# The mean nearest-neighbour distance, minimum direct gap and density of crystals of two elements from calculation

We start with 15 crystals of two elements. Their mean nearest-neighbour distance, minimum direct gap and density were calculated with r2SCAN+D3(BJ) in VASP, and the table shows the results.

```
crystal    structure  mean nearest-neighbour distance (Å)  minimum direct gap (eV)  density (g/cm³)
Sb2Te3          C2/m                                 2.85                     0.41              6.3
BiSe2           C2/m                                 2.61                     1.01              7.3
GaTe            R-3m                                 2.54                     0.90              5.4
CdS      zinc blende                                 2.54                     1.56              4.8
Tl2O            R-3m                                 2.53                     0.93             10.3
SrO           P4/nmm                                 2.45                     4.24              5.3
AuBr        I4_1/amd                                 2.42                     2.14              8.2
TiBr4           C2/c                                 2.41                     2.05              4.2
SnCl4           P2/c                                 2.40                     2.92              3.3
GeSe2           Ibam                                 2.37                     1.33              4.4
SiSe2         C222_1                                 2.28                     2.32              3.7
NbS3             P-1                                 2.24                     0.79              4.1
SiC              R3m                                 1.88                     3.70              3.3
SO2             Aea2                                 1.44                     3.61              2.1
CO2             Pbcn                                 1.17                     7.25              1.8
```

The density is highest for Tl2O (10.3 g/cm³) and lowest for CO2 (1.8 g/cm³). As a rule, though not without exceptions, the crystals whose mean nearest-neighbour distance is larger also have a higher density. Look at CdS and AuBr to see that the rule is not strict: CdS has a larger mean nearest-neighbour distance (2.54 Å against 2.42 Å), but a lower density (4.8 g/cm³ against 8.2 g/cm³). Sb2Te3 and Tl2O likewise do not follow this pattern. With 2.85 Å, Sb2Te3 has a larger mean nearest-neighbour distance than Tl2O, which has 2.53 Å, but the density of Sb2Te3 (6.3 g/cm³) is lower than that of Tl2O (10.3 g/cm³). The mean nearest-neighbour distance of AuBr, 2.42 Å, is close to the 2.41 Å of TiBr4, but the two crystals are clearly apart in density, with 8.2 g/cm³ and 4.2 g/cm³.